The table lists the mean nearest-neighbour distance and density of 8 crystals of space group Fm-3m, calculated with PET-OMat-S in UPET. Unlike the other columns, the mean atomic mass derives from the formula rather than from the calculations.

```
crystal,mean atomic mass (u),mean nearest-neighbour distance (Å),density (g/cm³)
La2MnNiS6,58.4,2.47,4.995
LaMg3,53.0,3.24,3.357
TaAlGe2O6,44.9,2.06,6.457
CsTlI3,143.6,3.40,4.817
NaNdZr2O6,44.6,2.24,5.246
NaLaSn2O6,49.5,2.21,6.085
LaLuAl2O6,46.4,2.03,7.319
Li6CoCl8,25.6,2.52,2.342
```

In most pairs of crystals, the one whose mean nearest-neighbour distance is larger has the lower density. CsTlI3 has a larger mean nearest-neighbour distance than Li6CoCl8 (3.40 Å against 2.52 Å), yet its density is higher, at 4.817 g/cm³ against 2.342 g/cm³. The mean nearest-neighbour distance is largest for CsTlI3, with 3.40 Å, and smallest for LaLuAl2O6, with 2.03 Å.